For 6 zirconium vacancies, the maximum shift of a host atom, maximum gap near the Fermi level and defect formation energy were calculated with PBEsol using the unnamed code, and the results are collected below.

| crystal | crystal structure | defect | max. shift of a host atom (Å) | max. gap near the Fermi level (eV) | defect formation energy (eV) |
|---|---|---|---|---|---|
| ZrO2 | I4_1/amd | Zr vacancy, cell of 29 atoms | 0.36 | 3.4 | 17.931 |
| Sr2ZrTiO6 | I4/m | Zr vacancy, cell of 39 atoms | 0.62 | 2.6 | 15.872 |
| Zr2HfTiO8 | C222 | Zr vacancy, cell of 35 atoms | 0.61 | 1.9 | 17.053 |
| Ce2ZrS6 | P-3m1 | Zr vacancy, cell of 35 atoms | 0.68 | 0.9 | 5.907 |
| ZrSeS | – | Zr vacancy (next to 2 S and 4 Se), sheet, cell of 35 atoms | 0.78 | 0.7 | 6.447 |
| ScZrAgS4 | Imma | Zr vacancy, cell of 27 atoms | 0.19 | 0.4 | 8.506 |

The maximum gap near the Fermi level ranges from 0.4 eV for the Zr vacancy in ScZrAgS4 up to 3.4 eV for the Zr vacancy in ZrO2. The maximum gap near the Fermi level mostly rises along with the defect formation energy. The Zr vacancy in ScZrAgS4 and the Zr vacancy in Ce2ZrS6 go against this: the Zr vacancy in ScZrAgS4 has a defect formation energy of 8.506 eV and the Zr vacancy in Ce2ZrS6 one of 5.907 eV, but the maximum gap near the Fermi level is 0.4 eV for the Zr vacancy in ScZrAgS4 and 0.9 eV for the Zr vacancy in Ce2ZrS6, so that of the Zr vacancy in ScZrAgS4 is smaller. Each defect is neutral, and its energy is taken relative to the pure elements, with which atoms are exchanged.